**Change in volume per atom and distance to the site's neighbours in lithium-doped crystals**

The table holds calculated change in volume per atom and distance to the site's neighbours. It covers 9 lithium-doped crystals. The calculations used PBEsol in the unnamed code.

```
crystal    crystal structure                                                                 defect  change in volume (%)  mean distance to neighbours (Å)
Ba3Al3Ga2           P6_3/mmc                                             Li-doped, cell of 32 atoms                  0.82                            2.710
Ge                   diamond                                             Li-doped, cell of 32 atoms                  0.09                            2.434
Mg2AsI                  P3m1  Li-doped, −0.75% biaxial strain in the (0001) plane, cell of 36 atoms                 −0.01                            2.475
LuPd3             Cu3Au type                                             Li-doped, cell of 32 atoms                 −0.07                            2.832
MgS                   P6_3mc                                             Li-doped, cell of 48 atoms                 −0.22                            2.434
Ru                       hcp                                             Li-doped, cell of 36 atoms                 −0.24                            2.677
Ca3As2P                P-62m                                             Li-doped, cell of 36 atoms                 −0.79                            2.931
Mg2Zn3S5                 R3m                                             Li-doped, cell of 40 atoms                 −0.86                            2.354
CdHg3Te4                Pmm2                                             Li-doped, cell of 32 atoms                 −1.56                            2.706
```

- Of all entries, Li-doped Ca3As2P has the largest distance to the site's neighbours: 2.931 Å. At the other end is Li-doped Mg2Zn3S5, with 2.354 Å.
- No consistent relation between the distance to the site's neighbours and the change in volume per atom appears in this set.
- Compare Li-doped Ba3Al3Ga2 and Li-doped CdHg3Te4. Distance to the site's neighbours: 2.710 Å and 2.706 Å. Change in volume per atom: 0.82 % and −1.56 %. Similar distance to the site's neighbours, different change in volume per atom.